I calculated the band gaps of 7 crystals of space group Pm with PBEsol+U. The program used was VASP. The results are collected in the table. These calculations start from structures that had already been relaxed with PBE. The mean atomic mass is not a calculated result. It follows directly from the chemical formula.

```
crystal	mean atomic mass (u)	band gap (eV)
ZrHfTi2Se8	83.10	0.49
ZrHfTi2S8	51.83	0.78
ZrHfNb2O8	48.63	0.00
ZrHfGe2O8	45.25	1.74
CoGeSnO4	44.90	1.24
BaSrTi2O6	41.67	2.54
ZrHfTi2O8	41.12	3.22
```

Of all crystals in the table, ZrHfTi2O8 has the largest band gap, at 3.22 eV. ZrHfNb2O8 has the smallest band gap, at 0.00 eV. In most cases, a higher mean atomic mass goes with a smaller band gap. Comparing ZrHfTi2Se8 and ZrHfNb2O8 shows an exception. The mean atomic mass is higher for ZrHfTi2Se8 (83.10 u) than for ZrHfNb2O8 (48.63 u). The band gap, however, is larger for ZrHfTi2Se8 (0.49 eV) than for ZrHfNb2O8 (0.00 eV). The crystals ZrHfTi2O8 3.22 eV, ZrHfTi2S8 0.78 eV, ZrHfTi2Se8 0.49 eV differ in only one element. This element moves down the group, and the band gap decreases each time.